## A table of films with (11-20) faces that contain carbon and their surface energy, electron affinity, band gap and ionisation energy

The table lists 6 films with (11-20) faces that contain carbon. For each one it gives the surface energy, electron affinity, band gap and ionisation energy. All values were calculated with PBE in VASP 6.6.1.

```
crystal          crystal structure   film  surface energy (J/m²)  electron affinity (eV)  band gap (eV)  ionisation energy (eV)
Si3C(11-20)                   P3m1  3.4 Å                   0.54                     4.4          0.156                     4.6
Si2Ge5C3(11-20)                R3m  6.9 Å                   0.60                     4.3          0.213                     4.5
GePb2C(11-20)                  R3m  4.1 Å                   0.36                     3.9          0.469                     4.4
Si6GeC(11-20)                 P3m1  7.4 Å                   0.70                     4.4          0.525                     5.0
TiSiC2(11-20)                  R3m  6.4 Å                   1.91                     3.5          0.736                     4.2
Al4C3(11-20)                  R-3m  8.4 Å                   1.82                     3.8          0.977                     4.8
```

At the top for band gap stands Al4C3(11-20), with 0.977 eV. At the bottom stands Si3C(11-20), with 0.156 eV. The surface energy and the band gap tend to rise together. Where the surface energy is higher, the band gap is usually larger too. Si3C(11-20) and GePb2C(11-20) go against the trend. The surface energy is 0.54 J/m² for Si3C(11-20) and 0.36 J/m² for GePb2C(11-20). But the band gap is 0.156 eV for Si3C(11-20) and 0.469 eV for GePb2C(11-20), so it is smaller for Si3C(11-20).